Below are the transverse speed of sound, Young's modulus and lattice parameter a of 14 crystals with the rock-salt structure. These were computed, not measured. We used r2SCAN as run in the unnamed plane-wave code.

| crystal | transverse speed of sound (km/s) | Young's modulus (GPa) | a (Å) |
|---|---|---|---|
| CsF | 1.5 | 28 | 6.01 |
| CdTe | 1.8 | 59 | 6.08 |
| PbSe | 1.9 | 74 | 6.18 |
| PbS | 2.1 | 80 | 5.97 |
| YBi | 2.1 | 89 | 6.32 |
| ScBi | 2.2 | 92 | 6.01 |
| LaSe | 2.3 | 89 | 6.11 |
| YSe | 2.5 | 93 | 5.76 |
| ScSe | 3.0 | 115 | 5.46 |
| LaP | 3.1 | 118 | 6.07 |
| NbP | 3.7 | 229 | 5.07 |
| HfC | 3.9 | 462 | 4.64 |
| AlP | 4.3 | 141 | 5.05 |
| TiC | 6.3 | 466 | 4.33 |

We saw a tendency in the table. Where the transverse speed of sound was higher, the Young's modulus was mostly higher too. LaSe went against this. Its transverse speed of sound was higher than that of ScBi (2.3 km/s against 2.2 km/s). Yet its Young's modulus was lower: 89 GPa against 92 GPa. In ScSe 115 GPa, YSe 93 GPa, LaSe 89 GPa, one element moved down its group. The Young's modulus fell without a break. The highest Young's modulus belonged to TiC. It came to 466 GPa. The lowest belonged to CsF, at 28 GPa.